**Densities of states near the Fermi level, computed for crystals of three elements**

The following table gives densities of states near the Fermi level for 9 crystals of three elements, as calculated by GPAW 26.7.0 at the PBE level. Crystal structures were relaxed with PBEsol before these calculations. Unlike the other columns, mean atomic mass does not come from the calculations but from the formula.

```
crystal            mean atomic mass (u)  DOS within 0.2 eV of the Fermi level (states/eV per atom)
Ni3PtSi4 (Cmmm)                    60.4                                                      0.330
Al3Cu2Ag (P4/mmm)                  52.7                                                      0.321
Mn3Ga2Co3 (P-4m2)                  60.1                                                      1.125
ZrTaC2 (R-3m)                      74.0                                                      0.282
Al5CoAg (Cm)                       43.1                                                      0.442
HfTaC2 (R-3m)                      95.9                                                      0.276
TiTaC2 (R-3m)                      63.2                                                      0.294
Co2NiSi3 (P4/mmm)                  43.5                                                      0.653
HfTiC2 (R-3m)                      62.6                                                      0.147
```

Crystals with a higher density of states near the Fermi level tend to have a lower mean atomic mass. One exception: density of states near the Fermi level is 1.125 states/eV per atom for Mn3Ga2Co3 and 0.442 states/eV per atom for Al5CoAg, while mean atomic mass is 60.1 u for Mn3Ga2Co3 and 43.1 u for Al5CoAg, so the mean atomic mass of Mn3Ga2Co3 is higher despite its higher density of states near the Fermi level. For the 3 entries that contain cobalt, the mean density of states near the Fermi level is 0.740 states/eV per atom. It is 0.275 states/eV per atom for all other entries.